# Worked example with crystals of two elements: minimum direct gaps

In this example, VASP and G0W0@PBE were used to calculate the minimum direct gaps for 9 crystals of two elements, and the results are collected in the table below. Before these calculations, the crystal structures had been relaxed with r2SCAN. Only the mean atomic mass is not calculated here. It is simply derived from the formula of each crystal.

\begin{tabular}{lrr}
\hline
crystal & mean atomic mass (u) & minimum direct gap (eV) \\
\hline
NaBr (rock salt) & 51.4 & 6.746 \\
HfGe (zinc blende) & 125.6 & 0.427 \\
CdSe (zinc blende) & 95.7 & 1.215 \\
KBr (rock salt) & 59.5 & 7.022 \\
K2S (antifluorite) & 36.8 & 4.158 \\
LiBr (rock salt) & 43.4 & 7.266 \\
CsCl (rock salt) & 84.2 & 7.581 \\
RbBr (rock salt) & 82.7 & 6.853 \\
Li3N (P6\_3/mmc) & 8.7 & 3.166 \\
\hline
\end{tabular}

The largest minimum direct gap belongs to CsCl, at 7.581 eV. At the other end sits HfGe, whose minimum direct gap of 0.427 eV is the smallest in the table. Within this table, knowing the mean atomic mass of a crystal does not help to predict its minimum direct gap in any clear way.